Here are 13 crystals of 5 elements with their effective electron mass and mean nearest-neighbour distance. The values come from PBEsol calculations run in the unnamed code.

| crystal | structure | electron mass (mₑ) | mean nearest-neighbour distance (Å) |
|---|---|---|---|
| Al2Ga2SbAs2P | P2 | 0.1 | 2.4440 |
| Cu2HgSiSe2S2 | Fmm2 | 0.1 | 2.2781 |
| Zn2AlAgSe3S | Cm | 0.1 | 2.3613 |
| Mg3ZnCd2Se3S3 | P31m | 0.1 | 2.4430 |
| Y2BiSb3Br2O8 | I4mm | 0.2 | 2.3151 |
| Mg2Cd2SiSnO8 | Imm2 | 0.3 | 1.9052 |
| BaSrZrPbO6 | Pmmm | 0.3 | 2.2505 |
| Cs2Ag2SiGeO6 | C2 | 0.4 | 1.9579 |
| BaTaAlPbO6 | F-43m | 0.4 | 2.1189 |
| Sc2Al2Ga2InN7 | Imm2 | 0.5 | 2.1111 |
| BaScAlB2O7 | R3 | 0.6 | 1.5799 |
| BaSrZrTiO6 | P4_2/mmc | 0.6 | 2.1500 |
| Ba2SrCaNb2O9 | P-3m1 | 0.9 | 2.1412 |

The mean nearest-neighbour distance runs from 1.5799 Å for BaScAlB2O7 up to 2.4440 Å for Al2Ga2SbAs2P. There is a rough inverse trend. A larger mean nearest-neighbour distance usually comes with a smaller effective electron mass. BaSrZrTiO6 and Mg2Cd2SiSnO8 go against this. BaSrZrTiO6 has the larger mean nearest-neighbour distance of the two (2.1500 Å against 1.9052 Å), yet its effective electron mass is larger: 0.6 mₑ against 0.3 mₑ. A further exception: Ba2SrCaNb2O9 has a larger mean nearest-neighbour distance than Cs2Ag2SiGeO6 (2.1412 Å and 1.9579 Å), and still its effective electron mass of 0.9 mₑ is larger than the 0.4 mₑ of Cs2Ag2SiGeO6. The mean nearest-neighbour distance hardly differs between BaTaAlPbO6 (2.1189 Å) and Ba2SrCaNb2O9 (2.1412 Å), yet the effective electron mass does: 0.4 mₑ against 0.9 mₑ.